Calculated minimum direct gap, ionisation energy and electron affinity of films that contain indium

For 11 films that contain indium, the table gives the minimum direct gap, ionisation energy and electron affinity. These are calculated values, obtained with r2SCAN+D4 in VASP. The geometries used here come from an earlier relaxation with PBEsol, not with the method that produced the tabulated values.

| crystal | crystal structure | film | minimum direct gap (eV) | ionisation energy (eV) | electron affinity (eV) |
|---|---|---|---|---|---|
| In2O3(0001) | R-3c | 9.7 Å | 1.96 | 6.777 | 4.81 |
| GaInN2(11-20) | P3m1 | 5.0 Å | 0.92 | 5.468 | 4.55 |
| In2PN(100) | – | 8 Å, P at the surface | 1.19 | 5.466 | 4.34 |
| In4AsPN2(100) | – | 8 Å, As at the surface | 1.19 | 5.409 | 4.24 |
| GaIn2Sb3(100) | I-4m2 | 9.0 Å | 0.73 | 4.715 | 3.98 |
| InS(001) | Pnnm | 3.9 Å | 1.88 | 5.737 | 3.94 |
| InAlSb2(11-20) | P3m1 | 8.9 Å | 1.56 | 5.110 | 3.86 |
| Al2GaInN4(010) | Cm | 8.1 Å | 1.84 | 5.662 | 3.82 |
| Al3InN4(11-20) | P3m1 | 8.0 Å | 1.78 | 5.498 | 3.72 |
| GaIn2SbAs2(11-20) | P3m1 | 4.3 Å | 1.83 | 5.248 | 3.61 |
| CaIn2P2(11-20) | P6_3/mmc | 8.0 Å | 0.72 | 4.050 | 3.54 |

The minimum direct gap spans a range from 0.72 eV for CaIn2P2(11-20) up to 1.96 eV for In2O3(0001), which mark the smallest and largest values in the set. As a rough rule in this set, the larger the minimum direct gap, the higher the ionisation energy, with some pairs breaking the pattern. Compare InAlSb2(11-20) with GaInN2(11-20). The minimum direct gap is 1.56 eV for InAlSb2(11-20) and 0.92 eV for GaInN2(11-20), so InAlSb2(11-20) has the larger minimum direct gap. Even so, its ionisation energy is lower: 5.110 eV against 5.468 eV. For the 3 entries that contain phosphorus, the minimum direct gap averages 1.03 eV. For all other entries the average is 1.56 eV.